### Density of states near the Fermi level, surface energy and work function of films with (110) faces

Listed below are the density of states near the Fermi level, surface energy and work function of 11 films with (110) faces. All values were calculated with PBEsol using VASP 6.6.1.

| crystal | crystal structure | film | DOS within 0.2 eV of the Fermi level (states/eV per atom) | surface energy (J/m²) | work function (eV) |
|---|---|---|---|---|---|
| InP(110) | rock salt | 7.7 Å | 0.34 | 0.7 | 4.8 |
| ZrN(110) | rock salt | 11.2 Å | 0.40 | 2.9 | 2.9 |
| Al4Ni3(110) | C2/m | 7.2 Å | 0.48 | 1.7 | 4.2 |
| TiVSi4(110) | F222 | 4.0 Å | 0.68 | 2.1 | 4.0 |
| NaPb(110) | P4/mmm | 4.8 Å | 0.76 | 0.3 | 3.3 |
| W6Mo(110) | C2/m | 8.7 Å | 0.78 | 3.8 | 4.6 |
| RuO2(110) | Pa-3 | 3.4 Å | 0.83 | 1.6 | 5.2 |
| Fe3Si(110) | Fm-3m | 5.9 Å | 0.91 | 2.6 | 4.9 |
| TiAl(110) | P4/mmm | 5.9 Å | 1.24 | 1.9 | 4.1 |
| ScCd(110) | CsCl type | 14.8 Å | 1.26 | 1.3 | 3.9 |
| Ru(110) | fcc | 9.3 Å | 1.34 | 3.3 | 4.4 |

Among the crystals listed, the work function is largest for RuO2(110) at 5.2 eV and smallest for ZrN(110) at 2.9 eV. The density of states near the Fermi level and the work function do not appear to be related in any clear way here.